Point defects in crystals that contain tungsten and their change in volume per atom and distance to the site's neighbours

Below you'll find change in volume per atom and distance to the site's neighbours for 10 point defects in crystals that contain tungsten. These are calculated values. I used the unnamed code with PBE+D3(BJ).

```
crystal      crystal structure                                                                defect  change in volume (%)  mean distance to neighbours (Å)
NbWS4                    P-6m2                      6.25% Cl, +3% biaxial strain in the (0001) plane                −0.974                             2.51
NbWTeS3                   P3m1                                            Se-doped, cell of 24 atoms                 2.111                             2.55
WS2                        R3m                                            Se-doped, cell of 36 atoms                 0.646                             2.53
NbWO4                    P-6m2  Sb-doped, +1.5% biaxial strain in the (0001) plane, cell of 24 atoms                 0.185                             2.25
VWO4                     P-6m2                                             F-doped, cell of 24 atoms                −1.589                             2.16
NbWTeSe3                  P3m1                                             I-doped, cell of 24 atoms                 1.985                             2.81
W2TeSe3                   P3m1                                             P-doped, cell of 24 atoms                −1.836                             2.42
W2Se3S                    P3m1                                            Nb-doped, cell of 24 atoms                 0.463                             2.51
TiNbW2Se4S4              P-6m2                                                              6.25% Sb                −0.268                             2.80
NbWSe2S2                    Cm                                            Sb-doped, cell of 36 atoms                 1.010                             2.84
```

If you sort by distance to the site's neighbours, the change in volume per atom mostly rises along with it. A larger distance to the site's neighbours tends to mean a larger change in volume per atom. It doesn't hold for every pair. NbWS4 with 6.25% Cl has a distance to the site's neighbours of 2.51 Å and Sb-doped NbWO4 one of 2.25 Å. Still, the change in volume per atom of NbWS4 with 6.25% Cl (−0.974 %) is smaller than that of Sb-doped NbWO4 (0.185 %). TiNbW2Se4S4 with 6.25% Sb does not follow the tendency either, compared with Se-doped WS2. Its distance to the site's neighbours is larger, at 2.80 Å against 2.53 Å. Its change in volume per atom is smaller, though, at −0.268 % against 0.646 %. Group the crystals by whether they contain selenium. The 5 that do have a mean distance to the site's neighbours of 2.68 Å. The others come to 2.40 Å.